Table of elastic constant C44, elastic constant C11 and Debye temperature for crystals that contain hydrogen

For 14 crystals that contain hydrogen, the table gives the elastic constant C44, elastic constant C11 and Debye temperature as calculated with PBEsol in Quantum ESPRESSO 7.5.

```
crystal,C44 (GPa),C11 (GPa),elastic Debye temperature (K)
YHSe (P-6m2),72.3,183.2,453
NaH (rock salt),22.5,48.1,514
SrH2 (fluorite),25.6,72.0,377
Rb4HCl3 (P4/mmm),5.3,26.7,179
SrHCl (P4/nmm),28.0,82.6,333
Pb2HN (R-3m),28.4,108.5,211
Ca2HN (R-3m),31.4,143.8,528
CoH (rock salt),131.6,407.5,723
NiH (rock salt),85.0,318.3,569
KMgH3 (cubic perovskite),39.2,73.5,618
Ba2HF3 (R3m),23.7,86.7,281
CsCdH3 (cubic perovskite),37.1,62.7,297
KHBr2 (I4/mcm),5.4,27.1,171
CsKHCl (P4mm),3.3,24.8,160
```

- The crystals with a higher Debye temperature mostly also have a higher elastic constant C44.
- NaH runs against this tendency: its Debye temperature is higher than that of Pb2HN (514 K vs. 211 K), but its elastic constant C44 is lower (22.5 GPa vs. 28.4 GPa).
- The same holds for SrH2 and CsCdH3: although the Debye temperature of SrH2 (377 K) is higher than that of CsCdH3 (297 K), the elastic constant C44 of SrH2 (25.6 GPa) is lower than that of CsCdH3 (37.1 GPa).
- The Debye temperature ranges from 160 K for CsKHCl to 723 K for CoH.
- For the 3 crystals that contain chlorine, the mean Debye temperature is 224 K, compared with 431 K for the rest.